This section collects minimum direct gaps for 7 crystals of space group Pm that contain sulfur. The values are results of LAK calculations carried out with VASP. Before these calculations, all structures were relaxed with rev-vdW-DF2. Note on the table: the mean atomic mass follows from the formula and is not an output of the calculations.

| crystal | mean atomic mass (u) | minimum direct gap (eV) |
|---|---|---|
| Ge3SnS4 | 58 | 1.609 |
| Ge8Se7S | 73 | 1.088 |
| GeSnSeS | 76 | 1.171 |
| Ge4TeSe2S | 76 | 0.927 |
| GePbSeS | 98 | 0.718 |
| Sn4TeSe2S | 99 | 0.991 |
| Pb4TeSe2S | 143 | 0.772 |

The largest minimum direct gap in the table belongs to Ge3SnS4, at 1.609 eV, and the smallest to GePbSeS, at 0.718 eV. When the crystals are compared pairwise, the one with the higher mean atomic mass mostly has the smaller minimum direct gap. Against this trend, GeSnSeS has a higher mean atomic mass than Ge8Se7S (76 u versus 73 u), and still the minimum direct gap of GeSnSeS is larger: 1.171 eV against 1.088 eV. Along the series Ge4TeSe2S 0.927 eV, Sn4TeSe2S 0.991 eV, Pb4TeSe2S 0.772 eV, the steps down the group do not all shift the minimum direct gap the same way. Among the entries, 3 contain tin. Their mean minimum direct gap is 1.257 eV, compared with 0.876 eV for the rest.